# Results for films with (11-20) faces that contain sulfur: ionisation energy, surface energy and band gap

Using Quantum ESPRESSO with PBEsol, we calculated the ionisation energy, surface energy and band gap of 8 films with (11-20) faces that contain sulfur. The table summarizes the values.

| crystal | crystal structure | film | ionisation energy (eV) | surface energy (J/m²) | band gap (eV) |
|---|---|---|---|---|---|
| MgZnSeS(11-20) | R3m | 10.0 Å | 5.89 | 0.5 | 2.3 |
| Zn5TeSe2S2(11-20) | R3m | 7.9 Å | 5.56 | 0.3 | 2.0 |
| Cd2SeS(11-20) | R3m | 8.4 Å | 5.84 | 0.4 | 1.5 |
| BaCa2S3(11-20) | P-3m1 | 6.2 Å | 3.87 | 0.9 | 1.4 |
| Al2CS(11-20) | R3m | 6.9 Å | 4.90 | 1.3 | 1.1 |
| Hg5Se2S3(11-20) | R3m | 8.5 Å | 5.46 | 0.2 | 0.7 |
| Ge4SnTe2S3(11-20) | R3m | 6.0 Å | 4.70 | 0.4 | 0.5 |
| MnCdSeS(11-20) | R3m | 3.8 Å | 4.77 | 0.3 | 0.4 |

The band gap and the ionisation energy mostly move in the same direction. A crystal with a larger band gap usually also has a higher ionisation energy. One exception: BaCa2S3(11-20) has a larger band gap than Hg5Se2S3(11-20) (1.4 eV against 0.7 eV), while the ionisation energy of BaCa2S3(11-20) is lower (3.87 eV against 5.46 eV). The band gap ranges from 0.4 eV for MnCdSeS(11-20) to 2.3 eV for MgZnSeS(11-20).